**Computed volume per atom and band gap of crystals of space group Immm**

The table lists the volume per atom and band gap of 13 crystals of space group Immm, calculated with HSE06 in VASP.

| crystal | volume per atom (Å³) | band gap (eV) |
|---|---|---|
| Zr3SnO8 | 12.6 | 4.31 |
| TiSn3O8 | 11.6 | 3.82 |
| ZrSn3O8 | 12.3 | 3.62 |
| Ti3SnO8 | 10.8 | 3.42 |
| Hf3PbO8 | 12.7 | 3.09 |
| GaO | 13.5 | 3.01 |
| AlO | 12.5 | 2.98 |
| Ba3Se2S | 35.2 | 2.91 |
| BaS2 | 30.5 | 2.10 |
| SrS2 | 26.7 | 1.74 |
| CaS2 | 23.5 | 1.28 |
| MgPb2S3 | 23.6 | 1.17 |
| MgSn2S3 | 22.5 | 0.39 |

The band gap spans from 0.39 eV for MgSn2S3 to 4.31 eV for Zr3SnO8. The volume per atom mostly decreases as the band gap increases. The trend does not hold for Ba3Se2S and MgSn2S3. Although the band gap of Ba3Se2S is larger (2.91 eV compared with 0.39 eV), its volume per atom is larger, at 35.2 Å³ against 22.5 Å³. In the series CaS2 1.28 eV, SrS2 1.74 eV, BaS2 2.10 eV, the band gap rises at each step down the group. Separating the 6 crystals that contain sulfur from the rest gives a mean band gap of 1.60 eV for this group and 3.46 eV for the remainder.